Listed below are the elastic constant C13 and formation energy of 10 crystals that contain lithium. All values were obtained from calculations with PET-OMAD-S in UPET.

```
crystal,C13 (GPa),formation energy (eV/atom)
LiLa2Rh2 (P4/mbm),55.51,-0.5636
Li3MgAl4 (P-4m2),42.40,-0.0758
LiZn2InSe4 (I-42m),38.27,-0.7496
Li2Ga2HgAs (P3m1),34.24,-0.2893
LiAlS2 (R3m),21.71,-1.1455
LiGaTe2 (R-3m),20.81,-0.4693
SrLi4Se2Br2 (P4/mmm),17.10,-1.4833
Li6ZnCu (P-6m2),11.71,-0.0102
Ca4Li2PbBi (R-3m),11.22,-0.4864
KLiHgTe2 (I-4m2),11.06,-0.7324
```

The elastic constant C13 and the formation energy do not appear to be related in any clear way here. Of the crystals listed, Li6ZnCu has the highest formation energy, at -0.0102 eV/atom, and SrLi4Se2Br2 the lowest, at -1.4833 eV/atom.